## Films that contain sulfur: minimum direct gap, electron affinity and ionisation energy

For 10 films that contain sulfur, the table gives the minimum direct gap, electron affinity and ionisation energy. These are calculated values, obtained with r2SCAN+rVV10 in VASP 6.6.1. The geometries used here come from an earlier relaxation with r2SCAN, not with the method that produced the tabulated values.

| crystal | crystal structure | film | minimum direct gap (eV) | electron affinity (eV) | ionisation energy (eV) |
|---|---|---|---|---|---|
| Zr2HfS6(11-20) | P-3m1 | 9.4 Å | 0.80 | 4.9 | 5.422 |
| HgS(110) | zinc blende | 4.2 Å | 1.45 | 4.3 | 5.750 |
| GeSnSeS(11-20) | R3m | 4.0 Å | 1.71 | 3.7 | 5.037 |
| TlS(100) | I4/mcm | 7.7 Å | 1.78 | 4.4 | 6.058 |
| BaAg2SnS4(010) | I222 | 3.6 Å | 2.38 | 3.7 | 6.041 |
| TlBS3(010) | P2_1/c | 11.8 Å | 2.40 | 2.7 | 4.941 |
| MgBeHgS3(11-20) | P3m1 | 3.9 Å | 2.84 | 3.3 | 6.172 |
| KInS2(11-20) | R-3m | 7.9 Å | 2.99 | 2.6 | 5.473 |
| MgZn4S5(11-20) | R3m | 7.8 Å | 3.21 | 3.2 | 6.410 |
| ZnS(110) | zinc blende | 3.8 Å | 3.30 | 3.0 | 6.330 |

There is a general tendency for a larger minimum direct gap to go with a smaller electron affinity. Do not expect it to hold for every pair. MgZn4S5(11-20) runs against this trend. Its minimum direct gap is larger than that of TlBS3(010) (3.21 eV against 2.40 eV), yet its electron affinity is larger (3.2 eV against 2.7 eV).

Likewise, ZnS(110) has a larger minimum direct gap than KInS2(11-20) (3.30 eV and 2.99 eV), while its electron affinity of 3.0 eV is larger than the 2.6 eV found for KInS2(11-20). The largest minimum direct gap in the table belongs to ZnS(110), at 3.30 eV. At the other end, Zr2HfS6(11-20) has the smallest minimum direct gap, at 0.80 eV. With a minimum direct gap of 2.38 eV, BaAg2SnS4(010) is close to TlBS3(010) at 2.40 eV. Their electron affinities are not close, though, at 3.7 eV and 2.7 eV.